On the estimated Vickers hardness, bulk modulus and Debye temperature of crystals that contain indium

Calculations with PET-OMat-S in UPET were made for 11 crystals that contain indium, and the estimated Vickers hardness, bulk modulus and Debye temperature obtained from them are listed below.

| crystal | structure | estimated Vickers hardness (GPa) | bulk modulus (GPa) | elastic Debye temperature (K) |
|---|---|---|---|---|
| AlIn2BP4 | Cm | 6.02 | 75.63 | 385.00 |
| AlIn2As2P | Cm | 4.71 | 57.02 | 290.15 |
| AlIn6As2N5 | R3m | 4.11 | 87.86 | 269.57 |
| InSiCN | P3m1 | 16.06 | 156.56 | 621.23 |
| In3SbP2 | Imm2 | 4.00 | 48.59 | 247.84 |
| Ga3In2As3P2 | Cm | 5.26 | 58.72 | 303.48 |
| Ga3In5Sb8 | I-4m2 | 2.97 | 38.14 | 196.19 |
| Al3InSb3As | R3m | 4.05 | 49.01 | 262.94 |
| In6Sb5P | Pmm2 | 3.00 | 39.47 | 197.17 |
| In3AsP2 | Cc | 4.49 | 54.07 | 271.86 |
| Al2GaIn2Sb5 | Cm | 3.52 | 42.82 | 225.95 |

The estimated Vickers hardness ranged from 2.97 GPa for Ga3In5Sb8 to 16.06 GPa for InSiCN. Without exception, the crystals fell in the same order whether they were ranked by the estimated Vickers hardness or by the Debye temperature. Splitting the table into the 5 crystals that contain antimony and the rest gave mean values of the estimated Vickers hardness of 3.51 GPa and 6.77 GPa, respectively.